The table lists the net spin moment per atom and formation energy of 10 crystals of space group C222_1, calculated with PBE+U in VASP 6.6.1. Unlike the other columns, the mean atomic mass derives from the formula rather than from the calculations.

```
crystal,mean atomic mass (u),net moment per atom (μB),formation energy (eV/atom)
Na3LiV2O7,22,0.00,-2.357
K2Mn2ZnO6,32,0.55,-1.737
VFeCuO4,33,0.00,-1.735
NbCrCuO4,39,0.00,-2.150
Rb2MnGe2O6,42,0.46,-2.149
Rb2MnSn2O6,51,0.46,-1.928
Cs2FeGe2O6,51,0.36,-2.053
Rb2NiSn2O6,51,0.18,-1.728
Gd3NbO7,62,1.91,-3.682
Lu3VO7,63,0.00,-3.580
```

The mean atomic mass hardly distinguishes Gd3NbO7 from Lu3VO7, at 62 u and 63 u, whereas the net spin moment per atom differs clearly: 1.91 μB against 0.00 μB. The net spin moment per atom does not follow the mean atomic mass in any evident manner here. Averaged over the 3 crystals that contain vanadium, the net spin moment per atom is 0.00 μB, compared with 0.56 μB for the remaining entries.